# Formation energy, volume per atom, maximum atomic spin moment and density across a set of crystals that contain iron

For 13 crystals that contain iron, we collect here the formation energy, volume per atom, maximum atomic spin moment and density as calculated with PBE using Quantum ESPRESSO 7.5.

```
crystal            structure  formation energy (eV/atom)  volume per atom (Å³)  max. spin moment of an atom (μB)  density (g/cm³)
Li2MnFeO4                 P2                     -1.7127                 9.154                              3.52             4.28
TiFeO3                   R-3                     -2.2242                10.512                              3.40             4.79
CaFeCoSb2              I-4m2                     -0.2076                20.665                              1.82             6.40
LaFeO3                   R3m                     -2.3541                12.453                              3.46             6.47
InFeO3      cubic perovskite                     -1.0044                10.914                              2.51             6.65
La2FeCoO6             P4/mmm                     -2.2906                11.457                              2.71             7.08
LaFe2BiO6                 R3                     -1.8207                12.579                              3.55             7.33
Ga2FeNi5N2            I4/mmm                     -0.1407                10.874                              1.88             7.89
MnFeCo2                 P2/m                      0.0564                11.564                              2.58             8.21
Fe3Ni2                I4/mmm                     -0.0470                11.405                              2.69             8.30
FeCo                    Cmme                      0.0067                11.433                              2.58             8.34
Fe2Ni3                  Immm                     -0.0679                11.294                              2.73             8.46
FeRu               CsCl type                      0.1636                13.048                              2.66             9.98
```

At one end of the range sits FeRu, with a formation energy of 0.1636 eV/atom. At the other end is LaFeO3, with -2.3541 eV/atom. Looking down the table, the crystals with a higher density mostly show a higher formation energy as well. Not every crystal follows this pattern. Compare LaFeO3 and Li2MnFeO4, whose density values are 6.47 g/cm³ and 4.28 g/cm³, respectively. Although the density of LaFeO3 is higher, its formation energy (-2.3541 eV/atom) is lower than that of Li2MnFeO4 (-1.7127 eV/atom). The tendency fails for La2FeCoO6 and CaFeCoSb2 too. Here La2FeCoO6 is the one with the higher density, 7.08 g/cm³ as opposed to 6.40 g/cm³, while its formation energy is lower than that of CaFeCoSb2 (-2.2906 eV/atom and -0.2076 eV/atom). Splitting the table helps here: the 6 crystals that contain oxygen average -1.9011 eV/atom in formation energy, the remaining ones -0.0338 eV/atom.